Calculated layer spacing, work function and band gap of sheets that contain sulfur

All layer spacing, work function and band gap values in the following table come from PBE+D3(BJ) calculations in GPAW. The table covers 10 sheets that contain sulfur.

```
crystal	form	layer spacing (Å)	work function (eV)	band gap (eV)
Hf3Te2Se3S	2 layers	6.37	4.918	0.000
TiTaSe2S2	2 layers	5.91	5.099	0.000
TiS2	turned 180°, S over Ti	5.73	5.780	0.000
Hf2VS6	2 layers	5.70	5.910	0.000
TaMoS4	2 layers	5.99	5.970	0.000
TiMoS4	2 layers	5.85	6.155	0.000
NbWSe2S2	2 layers	6.09	5.663	0.000
Ta2SiS2	parallel, S over Ta	8.75	5.089	0.000
Pt2Se3S	2 layers	9.74	4.633	0.000
TaS2	parallel, S over a deeper S	5.81	5.123	0.000
```

As a rule, where the work function is larger, the layer spacing is smaller. Among the exceptions I count TaMoS4 and TaS2. Here the crystal with the larger work function, TaMoS4 (5.970 eV against 5.123 eV), has the larger layer spacing (5.99 Å against 5.81 Å).